## Computed substitution energy, change in volume per atom and distance to the site's neighbours of zinc-doped crystals

Listed: 10 zinc-doped crystals, with their substitution energy, change in volume per atom and distance to the site's neighbours from r2SCAN+rVV10 calculations in the unnamed code.

| crystal | crystal structure | defect | substitution energy (eV) | change in volume (%) | mean distance to neighbours (Å) |
|---|---|---|---|---|---|
| BN | zinc blende | Zn-doped, cell of 54 atoms | 7.3 | 3.03 | 1.808 |
| AlFeCo2 | Heusler | Zn-doped, cell of 32 atoms | 1.5 | -0.07 | 2.454 |
| MgB2 | P6/mmm | Zn-doped, cell of 72 atoms | 1.3 | -0.28 | 2.484 |
| NiIr2RuSi8 | Cmmm | Zn-doped, cell of 24 atoms | 2.6 | 0.73 | 2.505 |
| GeSb2Te4 | R3m | Zn-doped, cell of 28 atoms | -0.6 | 0.18 | 2.604 |
| GaInSb2 | P3m1 | Zn-doped, cell of 36 atoms | 0.3 | -1.84 | 2.609 |
| Al4TeSeS2 | P3m1 | Zn-doped, cell of 32 atoms | 0.5 | -1.27 | 2.611 |
| CuAu | P4/mmm | Zn-doped, cell of 32 atoms | -0.4 | 0.41 | 2.753 |
| CaLiSn | P-6m2 | Zn-doped, cell of 36 atoms | 0.0 | -0.72 | 2.767 |
| BiSb5Te6Se3 | Cm | Zn-doped, cell of 30 atoms | 0.0 | -1.67 | 2.935 |

Distance to the site's neighbours: maximum 2.935 Å (Zn-doped BiSb5Te6Se3), minimum 1.808 Å (Zn-doped BN). Crystals with a higher substitution energy mostly have a smaller distance to the site's neighbours. This does not hold for Zn-doped CaLiSn and Zn-doped GeSb2Te4. The substitution energy of Zn-doped CaLiSn, 0.0 eV, exceeds the -0.6 eV of Zn-doped GeSb2Te4, but the distance to the site's neighbours of Zn-doped CaLiSn is larger: 2.767 Å against 2.604 Å.